Calculated bulk modulus, minimum optical phonon frequency and shear modulus of crystals of space group P2/m

We report the bulk modulus, minimum optical phonon frequency and shear modulus of 8 crystals of space group P2/m. The values were obtained from MACE-MPA-0 calculations in MACE.

\begin{tabular}{lrrr}
\hline
crystal & bulk modulus (GPa) & min. optical phonon at Γ (cm⁻¹) & shear modulus (GPa) \\
\hline
NbWMo2 & 302 & 150 & 110.0 \\
TiNb3 & 137 & 108 & 16.5 \\
TiAl8CoNi4 & 137 & 102 & 73.3 \\
NiPtRu2 & 268 & 66 & 132.5 \\
Cu2PdPtO4 & 119 & 55 & 29.2 \\
OsMoTe2Se2 & 92 & 54 & 41.2 \\
NiPtMo2 & 231 & 48 & 68.8 \\
HfTiV2N4 & 243 & -78 & 113.8 \\
\hline
\end{tabular}

Of all crystals listed, NbWMo2 has the highest bulk modulus (302 GPa), while OsMoTe2Se2 has the lowest bulk modulus (92 GPa). In most cases, the crystals with the higher shear modulus also have the higher bulk modulus. A departure from this pattern appears for OsMoTe2Se2 and TiNb3. The shear modulus is higher for OsMoTe2Se2 (41.2 GPa) than for TiNb3 (16.5 GPa), yet the bulk modulus is lower for OsMoTe2Se2 (92 GPa) than for TiNb3 (137 GPa). The table reports imaginary phonon frequencies with a negative sign. Any such frequency implies that the structure is not stable in this form.